### Calculated maximum shift of a host atom and gap between filled and empty levels of oxygen interstitials

Using VASP 6.6.1 with PBE+D3(BJ), the maximum shift of a host atom and gap between filled and empty levels were calculated for 11 oxygen interstitials, and the results are collected below.

```
crystal,crystal structure,defect,max. shift of a host atom (Å),gap between filled and empty levels (eV)
W2SeS3,P3m1,"O interstitial, cell of 37 atoms",1.64,0.4
Al2AsPO8,P222,"O interstitial, cell of 25 atoms",1.07,3.3
AlCl3,C2/m,"O interstitial, −1.5% biaxial strain in the (001) plane, cell of 33 atoms",0.99,3.3
HfSe2,CdI2 type,"O interstitial, cell of 28 atoms",0.97,0.5
ZrSe2,CdI2 type,"O interstitial, cell of 28 atoms",0.96,0.4
BiTe,P-3m1,"O interstitial, cell of 37 atoms",0.57,0.1
Sb2Te2Se,Cm,"O interstitial, cell of 31 atoms",0.54,0.2
BiSb3Te6,R3m,"O interstitial, cell of 31 atoms",0.53,0.2
BiSb3Se6,R3m,"O interstitial, cell of 31 atoms",0.52,0.2
Sb2TeSe,P3m1,"O interstitial, cell of 37 atoms",0.51,0.1
GaIn3Te4,P3m1,"O interstitial, cell of 33 atoms",0.39,0.3
```

Crystals with a larger maximum shift of a host atom tend to have a larger gap between filled and empty levels as well. The O interstitial in BiTe and the O interstitial in GaIn3Te4 run against this tendency. The maximum shift of a host atom of the O interstitial in BiTe is larger (0.57 Å against 0.39 Å), yet its gap between filled and empty levels is smaller (0.1 eV against 0.3 eV). Averaged over the 5 crystals that contain tellurium, the maximum shift of a host atom is 0.51 Å. For the remaining crystals the mean is 1.02 Å. The maximum shift of a host atom ranges from 0.39 Å for the O interstitial in GaIn3Te4 to 1.64 Å for the O interstitial in W2SeS3.